This table covers 17 crystals that contain silicon. Its columns give the density, density of states near the Fermi level, formation energy and volume per atom. The numbers come from PBEsol calculations run in ABINIT 10.8.3.

| crystal | structure | density (g/cm³) | DOS within 0.2 eV of the Fermi level (states/eV per atom) | formation energy (eV/atom) | volume per atom (Å³) |
|---|---|---|---|---|---|
| SiGe4Sn3 | P-43m | 5.3 | 0.030 | 0.056 | 26.6 |
| NaSi | rock salt | 1.8 | 0.720 | 0.945 | 24.2 |
| CaSi2 | P6/mmm | 2.7 | 0.509 | −0.373 | 19.7 |
| SnGeSiC | Pmm2 | 5.4 | 0.269 | 0.412 | 17.8 |
| PtSiGe | half-Heusler | 9.8 | 0.421 | −0.058 | 16.8 |
| HfSi2 | Cmcm | 8.2 | 0.226 | −0.660 | 15.9 |
| ZrMoSi3Ge | Amm2 | 6.3 | 0.381 | −0.419 | 15.1 |
| PtRhSi | half-Heusler | 12.3 | 0.324 | −0.826 | 14.6 |
| ZrNiRuSi2 | I-4m2 | 7.1 | 0.474 | −0.842 | 14.3 |
| TaMoSi3Ge | Amm2 | 8.4 | 0.267 | −0.447 | 14.2 |
| TiNb2Si6 | C222 | 5.2 | 0.256 | −0.675 | 14.2 |
| Ta2NbSiC2 | I4mm | 10.2 | 0.289 | −0.361 | 13.8 |
| NiSi2 | fluorite | 4.9 | 0.297 | −0.451 | 13.0 |
| TaSiC2 | P-4m2 | 8.0 | 0.239 | 0.025 | 12.1 |
| Mo3SiC4 | P-43m | 6.3 | 0.667 | 0.475 | 12.1 |
| WSiC2 | P-4m2 | 8.4 | 0.472 | 0.296 | 11.6 |
| SiC | rock salt | 4.1 | 0.151 | 0.386 | 8.2 |

The density of states near the Fermi level is highest for NaSi. Its value is 0.720 states/eV per atom. The density of states near the Fermi level is lowest for SiGe4Sn3. Its value is 0.030 states/eV per atom. Next, compare the density of states near the Fermi level with the formation energy. In this table, the two show no clear relation. The density of states near the Fermi level hardly differs between ZrNiRuSi2 (0.474 states/eV per atom) and WSiC2 (0.472 states/eV per atom). The formation energy differs clearly: −0.842 eV/atom for ZrNiRuSi2, 0.296 eV/atom for WSiC2.